## Surface energy and mean nearest-neighbour distance, computed for films that contain tin

The table below lists surface energy and mean nearest-neighbour distance for 9 films that contain tin, all calculated with PET-OMAD-S in UPET.

```
crystal           crystal structure    film  surface energy (J/m²)  mean nearest-neighbour distance (Å)
CuAu2Sn3(10-10)               P-3m1  11.1 Å                  0.720                                 2.67
SnPb4Te2S3(010)                I4mm  12.5 Å                  0.151                                 2.81
GeSnO4(100)                    Cmmm  13.1 Å                  1.145                                 1.91
CdSnP2(11-20)                  P3m1   8.3 Å                  0.503                                 2.48
Na2CdSnTe4(100)               I-42m   8.2 Å                  0.151                                 2.91
SnS(110)                       Pnma   3.8 Å                  0.312                                 2.61
GeSn4Te5(110)                    I4  13.9 Å                  0.326                                 2.94
Mg2Sn2As3(11-20)                R3m  10.1 Å                  0.486                                 2.65
Mg2SiSnN4(100)                  I-4  11.8 Å                  2.896                                 1.87
```

Crystals with a larger mean nearest-neighbour distance tend to have a lower surface energy. Compared with SnS(110), CuAu2Sn3(10-10) has a larger mean nearest-neighbour distance, 2.67 Å against 2.61 Å. Even so, its surface energy of 0.720 J/m² is higher than that of SnS(110), 0.312 J/m². Between Mg2SiSnN4(100), at 1.87 Å, and GeSn4Te5(110), at 2.94 Å, lie all other mean nearest-neighbour distances of the table.